Calculations with PBEsol in GPAW give the surface energy, maximum atomic spin moment and work function for each of the 7 films that contain copper in the table.

| crystal | crystal structure | film | surface energy (J/m²) | max. spin moment of an atom (μB) | work function (eV) |
|---|---|---|---|---|---|
| CuSnO2(100) | I4mm | 7.7 Å | 0.6 | 0.3 | 4.850 |
| CoCu2(001) | I4/mmm | 5.5 Å | 1.8 | 1.6 | 4.836 |
| CoNi2Cu(110) | Pmm2 | 8.0 Å | 2.1 | 1.8 | 5.154 |
| CoNiCu2(100) | I-4m2 | 7.1 Å | 2.2 | 1.8 | 4.833 |
| Co2Cu(10-10) | P-3m1 | 8.5 Å | 2.6 | 1.8 | 4.598 |
| MgFeCuMo(110) | P4mm | 7.5 Å | 1.7 | 2.6 | 4.035 |
| Mn2Cu3(100) | C2/m | 3.7 Å | 2.0 | 3.7 | 4.172 |

There is a general trend in the table. When the work function is larger, the maximum atomic spin moment is in most cases smaller. Compare CoNi2Cu(110) with CoCu2(001): the work function is larger for CoNi2Cu(110) (5.154 eV) than for CoCu2(001) (4.836 eV), while the maximum atomic spin moment of CoNi2Cu(110) (1.8 μB) is larger than that of CoCu2(001) (1.6 μB). This is an exception to the tendency. The largest maximum atomic spin moment belongs to Mn2Cu3(100), at 3.7 μB. The smallest maximum atomic spin moment belongs to CuSnO2(100), at 0.3 μB. Compare CuSnO2(100) and CoNiCu2(100). With a work function of 4.850 eV and 4.833 eV, they are almost alike in this respect, yet the maximum atomic spin moment is 0.3 μB for CuSnO2(100) and 1.8 μB for CoNiCu2(100).